The mean nearest-neighbour distance, density and formation energy given here for 7 crystals that contain aluminium were obtained by calculation, with r2SCAN+rVV10 as the method and the unnamed code as the code. The mean atomic mass is not a calculated result. It follows directly from the chemical formula.

| crystal | structure | mean nearest-neighbour distance (Å) | density (g/cm³) | mean atomic mass (u) | formation energy (eV/atom) |
|---|---|---|---|---|---|
| Ta2Al3Pt | P6_3/mmc | 2.62 | 11.547 | 106.32 | -0.6886 |
| Ta2Al3Rh | P6_3/mmc | 2.61 | 9.994 | 90.96 | -0.6171 |
| Ta2Al3Ni | P6_3/mmc | 2.57 | 9.578 | 83.59 | -0.5251 |
| Al6Ni2PtRh3 | P4mm | 2.54 | 8.429 | 65.26 | -0.9471 |
| AlRh | WC type | 2.54 | 7.794 | 64.95 | -0.8119 |
| Al3Co | P4/mmm | 2.52 | 4.237 | 34.97 | -0.2233 |
| Al4B4AsN7 | Pm | 1.59 | 2.749 | 20.26 | -0.8680 |

The highest density in this set belongs to Ta2Al3Pt (11.547 g/cm³), and the lowest density belongs to Al4B4AsN7 (2.749 g/cm³). The ranking by mean atomic mass follows the ranking by density exactly, for every crystal in the table. The 3 crystals that contain tantalum have a mean density of 10.373 g/cm³, while the remaining crystals average 5.802 g/cm³.